Crystals of space group C2/m: densities of states near the Fermi level

This section reports densities of states near the Fermi level of 10 crystals of space group C2/m, computed with rSCAN in VASP 6.6.1. The calculations were performed on structures previously relaxed with r2SCAN. Mean atomic masses in the table are derived from the formulae, not from the calculations.

```
crystal    DOS within 0.2 eV of the Fermi level (states/eV per atom)  mean atomic mass (u)
TaNb4As5                                                       0.556                 92.72
TaNb4P5                                                        0.608                 70.74
WMo3N4                                                         0.416                 65.96
TaNb4N5                                                        0.339                 62.26
Hf2Ti3N5                                                       0.376                 57.06
HfTi2MoC4                                                      0.320                 52.28
Cr2Mo2C3                                                       0.656                 47.42
Al6Cu2Rh                                                       0.267                 43.54
ZrTi2MoC4                                                      0.329                 41.37
Al2Cu                                                          0.262                 39.17
```

There is a tendency for the mean atomic mass to be higher in crystals whose density of states near the Fermi level is higher, with some exceptions. A counterexample is Cr2Mo2C3 against WMo3N4: its density of states near the Fermi level is higher (0.656 states/eV per atom against 0.416 states/eV per atom), but its mean atomic mass of 47.42 u is lower than the 65.96 u of WMo3N4. For the 3 crystals in the table that contain niobium, the density of states near the Fermi level averages 0.501 states/eV per atom. The remaining crystals average 0.375 states/eV per atom. Cr2Mo2C3 has the highest density of states near the Fermi level in this set (0.656 states/eV per atom). The lowest value is that of Al2Cu (0.262 states/eV per atom).